Mean nearest-neighbour distance, electron affinity, band gap and surface energy of films with (010) faces

The mean nearest-neighbour distance, electron affinity, band gap and surface energy in this table come from PBE calculations in VASP and cover 14 films with (010) faces.

```
crystal	crystal structure	film	mean nearest-neighbour distance (Å)	electron affinity (eV)	band gap (eV)	surface energy (J/m²)
ZrHfO4(010)	Pc	5.3 Å	2.0049	3.27	3.91	1.04
Mg2TeS(010)	Cm	4.3 Å	2.4741	3.02	3.00	0.29
AlGaInP3(010)	Cm	4.0 Å	2.3455	3.65	2.03	0.56
Al4As3P(010)	Cm	4.0 Å	2.3687	3.72	2.01	0.59
Zn3HgS4(010)	Cm	9.8 Å	2.3429	4.18	1.75	0.26
AlIn2As2P(010)	Cm	8.4 Å	2.4704	3.93	1.26	0.55
GaIn4Sb5(010)	Cm	4.6 Å	2.7630	3.81	1.00	0.29
Pb2O3(010)	P2_1/c	8.6 Å	2.1712	4.31	0.99	0.50
In2Sb2Te5Se(010)	Cm	6.4 Å	2.7542	4.31	0.72	0.23
TaNO(010)	P2_1/c	7.6 Å	1.9763	2.60	0.69	2.95
GaIn3Sb4(010)	Cm	9.2 Å	2.7777	3.91	0.66	0.35
B2AsN(010)	Cm	7.0 Å	1.6160	4.36	0.51	-0.35
Hg3TeSe2(010)	Imm2	6.8 Å	2.6897	4.62	0.50	0.16
Sc5InN6(010)	Cmmm	13.7 Å	2.2176	3.54	0.37	1.14
```

Of all entries, Hg3TeSe2(010) has the largest electron affinity, at 4.62 eV, and TaNO(010) has the smallest, at 2.60 eV. Where the surface energy is higher, the electron affinity is usually smaller. One exception is Al4As3P(010): its surface energy is higher than that of Mg2TeS(010) (0.59 J/m² against 0.29 J/m²), yet its electron affinity is larger (3.72 eV against 3.02 eV). For the crystals that contain oxygen, 3 in all, the electron affinity averages 3.39 eV. For the remaining ones it averages 3.91 eV.